### Crystals of space group P4/mmm: elastic constant C12 and Debye temperature

Using MEAM as implemented in LAMMPS 22 Jul 2025, the elastic constant C12 and Debye temperature of 9 crystals of space group P4/mmm were calculated. The results are shown below. The mean atomic mass follows from the formula, so it is not a calculated result.

| crystal | C12 (GPa) | mean atomic mass (u) | elastic Debye temperature (K) |
|---|---|---|---|
| Fe8Co7Ni | 193 | 57 | 450.6 |
| Mn4FeCo3 | 172 | 57 | 332.3 |
| FeCoNi6 | 151 | 58 | 482.3 |
| FeCo2Ni | 147 | 58 | 480.5 |
| MnFe3Ni12 | 138 | 58 | 475.9 |
| Co5Pd | 133 | 67 | 479.2 |
| Mn3Fe13 | 130 | 56 | 472.8 |
| CoNi | 109 | 59 | 493.8 |
| Al5CoNi4 | 81 | 43 | 526.1 |

As a rule, though with some exceptions, the crystals with the higher elastic constants C12 have the lower Debye temperatures. For FeCoNi6 (elastic constant C12 151 GPa, Debye temperature 482.3 K) and Mn3Fe13 (elastic constant C12 130 GPa, Debye temperature 472.8 K), the tendency fails: the higher elastic constant C12 belongs to FeCoNi6, yet its Debye temperature is higher. For the 6 crystals in the table that contain iron, the mean elastic constant C12 comes to 155 GPa. The remaining crystals have a mean of 108 GPa. Fe8Co7Ni shows the highest elastic constant C12 in the table (193 GPa), while the lowest belongs to Al5CoNi4 (81 GPa).